Calculated values of minimum direct gap and lattice parameter a are tabulated for 9 crystals of space group R-3m that contain tellurium. The method is LDA and the program VASP 6.6.1. The mean atomic mass is fixed by the formula and is not an output of the calculations.

```json
[
  {"crystal": "Mg5Te3Se2", "minimum direct gap (eV)": 1.30, "a (Å)": 4.016, "mean atomic mass (u)": 66.2},
  {"crystal": "GeBi2Te4", "minimum direct gap (eV)": 0.34, "a (Å)": 4.298, "mean atomic mass (u)": 143.0},
  {"crystal": "KYTe2", "minimum direct gap (eV)": 2.00, "a (Å)": 4.374, "mean atomic mass (u)": 95.8},
  {"crystal": "RbYTe2", "minimum direct gap (eV)": 1.90, "a (Å)": 4.399, "mean atomic mass (u)": 107.4},
  {"crystal": "PbBi2Te4", "minimum direct gap (eV)": 0.31, "a (Å)": 4.401, "mean atomic mass (u)": 162.2},
  {"crystal": "CsYTe2", "minimum direct gap (eV)": 1.71, "a (Å)": 4.416, "mean atomic mass (u)": 119.3},
  {"crystal": "Pb4Te3Se", "minimum direct gap (eV)": 0.44, "a (Å)": 4.458, "mean atomic mass (u)": 161.3},
  {"crystal": "SnPbTe2", "minimum direct gap (eV)": 0.18, "a (Å)": 4.464, "mean atomic mass (u)": 145.3},
  {"crystal": "SrCaTe2", "minimum direct gap (eV)": 2.26, "a (Å)": 4.511, "mean atomic mass (u)": 95.7}
]
```

The largest minimum direct gap belongs to SrCaTe2 (2.26 eV) and the smallest to SnPbTe2 (0.18 eV). Where the minimum direct gap is larger, the mean atomic mass is mostly lower. The tendency does not hold for KYTe2 and Mg5Te3Se2. Although KYTe2 has the larger minimum direct gap of the two (2.00 eV, 1.30 eV), its mean atomic mass of 95.8 u is higher than the 66.2 u of Mg5Te3Se2. Crystals that contain lead (3 of them) have an average minimum direct gap of 0.31 eV, and the others one of 1.58 eV.